**Point defects in crystals that contain sulfur: change in volume per atom and distance to the site's neighbours**

The table lists the change in volume per atom and distance to the site's neighbours of 14 point defects in crystals that contain sulfur, calculated with vdW-DF-C09 in SIESTA 5.4.2.

| crystal | crystal structure | defect | change in volume (%) | mean distance to neighbours (Å) |
|---|---|---|---|---|
| Sn2H2S | C2/m | N-doped, cell of 30 atoms | -3.63 | 2.9387 |
| SnS2 | I4_1/amd | Rh-doped, cell of 24 atoms | -2.36 | 2.3869 |
| Pb2SeS | R-3m | 25% P | -1.28 | 2.9380 |
| WMoSe3S | P3m1 | As-doped, −2% biaxial strain in the (0001) plane, cell of 24 atoms | -1.26 | 2.5582 |
| WS2 | P6_3/mmc | P-doped, +2% biaxial strain in the (0001) plane, cell of 24 atoms | -1.12 | 2.4353 |
| Mo2SeS3 | P3m1 | 16.7% P | -1.05 | 2.4405 |
| NbWSe2S2 | P-6m2 | 12.5% As | -0.71 | 2.6664 |
| ZrSnS4 | P3m1 | 4.17% As | -0.33 | 2.6810 |
| Mo2TeSeS2 | P3m1 | I-doped, cell of 24 atoms | -0.25 | 2.7906 |
| In4Se3S | P3m1 | 16.7% Br | -0.15 | 2.9438 |
| W2TeSe2S | P3m1 | 8.33% Br | 0.10 | 2.6684 |
| TaWS4 | P-6m2 | 6.25% Cl | 0.35 | 2.5417 |
| W4Te3Se2S3 | Pm | 12.5% Sb | 2.80 | 2.8786 |
| VS2 | P6_3mc | Bi-doped, cell of 24 atoms | 8.65 | 2.6214 |

In this table the distance to the site's neighbours and the change in volume per atom show no clear relation. The largest distance to the site's neighbours belongs to In4Se3S with 16.7% Br and the smallest distance to the site's neighbours to Rh-doped SnS2.